### Effective hole mass and volume per atom of crystals of three elements

Below are effective hole mass and volume per atom of 18 crystals of three elements. They come from r2SCAN+D4 calculations run in VASP.

```
crystal   structure  hole mass (mₑ)  volume per atom (Å³)
BiSb3Te6         Pm             0.1                 33.67
Li5BiO        F-43m             0.2                 17.38
ZnHgS2        P-4m2             0.3                 22.33
Sb2Te2Se        R3m             0.3                 30.86
MgHgS2        P-4m2             0.4                 23.99
InBiTe3         R3m             0.4                 33.55
GaBN2         P-4m2             0.5                  8.38
InBiSe3         R3m             0.6                 27.44
Al4Se3S        P3m1             0.6                 24.28
LiBiO2         P4mm             0.7                 13.95
GaB7N8         Imm2             0.8                  9.77
Ba3MgO4       Pm-3m             0.9                 19.04
MgZn3O4      Pmc2_1             0.9                 11.76
Ag3AsO3         R3c             1.1                 13.94
InHO2        Pmn2_1             1.1                  9.97
AlBiO3          R3c             1.7                 10.90
LiHO         P4/nmm             1.9                  8.40
MgB2H8       P4_2nm             2.0                  8.33
```

On the whole, the volume per atom drops as the effective hole mass rises. Ag3AsO3 and GaBN2 go against the tendency. The effective hole mass is larger for Ag3AsO3, at 1.1 mₑ against 0.5 mₑ. Its volume per atom is still larger, at 13.94 Å³ against 8.38 Å³. InBiSe3 and Li5BiO are another exception. InBiSe3 has the larger effective hole mass, at 0.6 mₑ against 0.2 mₑ. Yet its volume per atom is larger, at 27.44 Å³ against 17.38 Å³. The 3 crystals that contain hydrogen have a mean effective hole mass of 1.7 mₑ. The others average 0.6 mₑ. Of all entries, MgB2H8 has the largest effective hole mass (2.0 mₑ). BiSb3Te6 has the smallest (0.1 mₑ).